This table holds calculated shear modulus, elastic constant C12, elastic constant C13 and elastic constant C44 for 10 crystals of space group I-4 that contain tellurium. The method is PET-OMAD-S, and the program is UPET.

```
crystal     shear modulus (GPa)  C12 (GPa)  C13 (GPa)  C44 (GPa)
AlAgSiTe4                  19.4      22.83         26       27.1
ZnAg2GeTe4                 16.4      40.30         40       22.5
CdCu2GeTe4                 18.3      43.09         44       25.5
Ga2HgTe4                   17.2      18.40         24       25.4
In2HgTe4                   13.9      14.89         19       19.1
AlTlHgTe4                  13.7      24.79         20       17.4
ZnGa2Te4                   20.6      21.94         25       27.8
Li2CdSiTe4                 11.1      19.60         24       16.6
GaCu2BTe4                  29.8      50.17         51       39.0
In2CdTe4                   13.6      18.36         20       19.5
```

As elastic constant C13 rises, elastic constant C12 mostly rises too. Compare Ga2HgTe4 with AlTlHgTe4. With 24 GPa, Ga2HgTe4 has the higher elastic constant C13 (against 20 GPa), yet its elastic constant C12 of 18.40 GPa is lower than the 24.79 GPa of AlTlHgTe4. Of all entries, GaCu2BTe4 has the highest elastic constant C12 (50.17 GPa) and In2HgTe4 the lowest (14.89 GPa).